### Band gap, volume per atom and density of crystals that contain titanium

r2SCAN+rVV10+SOC calculations in the unnamed code give the band gap, volume per atom and density of the 12 crystals that contain titanium listed here. The formula alone fixes the mean atomic mass, so it is not a result of the calculations.

\begin{tabular}{lrrrrr}
\hline
crystal & structure & band gap (eV) & volume per atom (Å³) & density (g/cm³) & mean atomic mass (u) \\
\hline
TiTaN & P4/nmm & 0.00 & 12.6 & 10.70 & 81 \\
PbTiO3 & P4mm & 2.02 & 12.7 & 7.91 & 61 \\
BaTiO3 & P4mm & 2.23 & 12.8 & 6.05 & 47 \\
Ti4CN3 & I4/mmm & 0.00 & 9.6 & 5.32 & 31 \\
SrTiO3 & P4mm & 2.26 & 11.8 & 5.15 & 37 \\
Ti6BC3 & Amm2 & 0.00 & 10.8 & 5.12 & 33 \\
Ti3C2N & I4/mmm & 0.00 & 9.8 & 5.10 & 30 \\
TiGeO3 & P4mm & 1.88 & 12.3 & 4.54 & 34 \\
CaTiO3 & P4mm & 2.57 & 11.6 & 3.90 & 27 \\
TiSi8SnC10 & R3m & 0.00 & 11.1 & 3.82 & 26 \\
TiSi4C5 & R3m & 1.12 & 10.8 & 3.38 & 22 \\
CaTiF6 & Fm-3m & 5.38 & 17.3 & 2.42 & 25 \\
\hline
\end{tabular}

In the series CaTiO3 2.57 eV, SrTiO3 2.26 eV, BaTiO3 2.23 eV, one element moves down its group and the band gap falls at each step. The volume per atom mostly rises with the band gap: a larger band gap tends to mean a larger volume per atom. Compare CaTiO3 with TiTaN: band gap 2.57 eV against 0.00 eV, volume per atom 11.6 Å³ against 12.6 Å³. The band gap of CaTiO3 is larger, and still its volume per atom is smaller. The mean band gap is 0.22 eV among the 5 crystals that contain carbon and 2.33 eV among the rest.